This section reports density of states near the Fermi level and energy above the bulk of 12 sheets that contain sulfur, computed with PBE+D3(BJ) in VASP 6.6.1.

| crystal | form | DOS within 0.2 eV of the Fermi level (states/eV per atom) | energy above the bulk (J/m²) |
|---|---|---|---|
| Ta2Nb2Se7S | 2 layers | 0.56 | 0.578 |
| ReW2S6 | single layer | 0.51 | 0.608 |
| VWS4 | 3 layers | 0.50 | 0.627 |
| ReMoS4 | 3 layers | 0.48 | 0.596 |
| ReMo3Te3S5 | single layer | 0.45 | 0.626 |
| HfNb3S8 | single layer | 0.41 | 0.531 |
| HfNbS4 | 2 layers | 0.41 | 0.532 |
| ReWTe2S2 | single layer | 0.41 | 0.543 |
| Mo4Te6SeS | 2 layers | 0.33 | 0.576 |
| LuVS6 | single layer | 0.27 | 0.472 |
| ZrPdWS6 | single layer | 0.23 | 0.560 |
| Hf3Te3Se2S | 2 layers | 0.22 | 0.467 |

Crystals with a higher density of states near the Fermi level tend to have a higher energy above the bulk as well, though not in every case. Ta2Nb2Se7S and ReMo3Te3S5 do not follow this tendency. Ta2Nb2Se7S has the higher density of states near the Fermi level (0.56 states/eV per atom against 0.45 states/eV per atom), but its energy above the bulk (0.578 J/m²) is lower than that of ReMo3Te3S5 (0.626 J/m²). The mean energy above the bulk is 0.510 J/m² over the 3 crystals that contain hafnium and 0.576 J/m² over all other entries.